Computed density and mean nearest-neighbour distance of crystals of space group P4/mmm

For 9 crystals of space group P4/mmm, we calculated density and mean nearest-neighbour distance with SevenNet-l3i5 as implemented in SevenNet, and the results are collected below. The formula alone gives the mean atomic mass, so that column does not depend on the calculations.

```json
[
  {"crystal": "TaClO2", "mean atomic mass (u)": 62.10, "density (g/cm³)": 5.431, "mean nearest-neighbour distance (Å)": 2.09},
  {"crystal": "Sr2HfMnO6", "mean atomic mass (u)": 50.47, "density (g/cm³)": 6.382, "mean nearest-neighbour distance (Å)": 2.14},
  {"crystal": "LaTiSeO2", "mean atomic mass (u)": 59.55, "density (g/cm³)": 6.067, "mean nearest-neighbour distance (Å)": 2.28},
  {"crystal": "CaCuS2", "mean atomic mass (u)": 41.94, "density (g/cm³)": 3.472, "mean nearest-neighbour distance (Å)": 2.48},
  {"crystal": "Fe6CoPt", "mean atomic mass (u)": 73.64, "density (g/cm³)": 10.094, "mean nearest-neighbour distance (Å)": 2.49},
  {"crystal": "GaPd5As", "mean atomic mass (u)": 96.68, "density (g/cm³)": 10.086, "mean nearest-neighbour distance (Å)": 2.60},
  {"crystal": "LuGa5Co", "mean atomic mass (u)": 83.22, "density (g/cm³)": 8.125, "mean nearest-neighbour distance (Å)": 2.61},
  {"crystal": "Hf2MnCo", "mean atomic mass (u)": 117.71, "density (g/cm³)": 12.427, "mean nearest-neighbour distance (Å)": 2.73},
  {"crystal": "Cs2CaSnBr6", "mean atomic mass (u)": 90.40, "density (g/cm³)": 3.761, "mean nearest-neighbour distance (Å)": 3.15}
]
```

The mean nearest-neighbour distance runs from 2.09 Å for TaClO2 up to 3.15 Å for Cs2CaSnBr6. On the whole, the mean atomic mass follows the mean nearest-neighbour distance: a crystal with a larger mean nearest-neighbour distance usually has a higher mean atomic mass. The tendency does not hold for CaCuS2 and TaClO2. The mean nearest-neighbour distance is 2.48 Å for CaCuS2 and 2.09 Å for TaClO2, while the mean atomic mass is 41.94 u and 62.10 u respectively, so the mean atomic mass of CaCuS2 is lower. CaCuS2 and Fe6CoPt have nearly the same mean nearest-neighbour distance (2.48 Å and 2.49 Å), but clearly different mean atomic masses: 41.94 u against 73.64 u.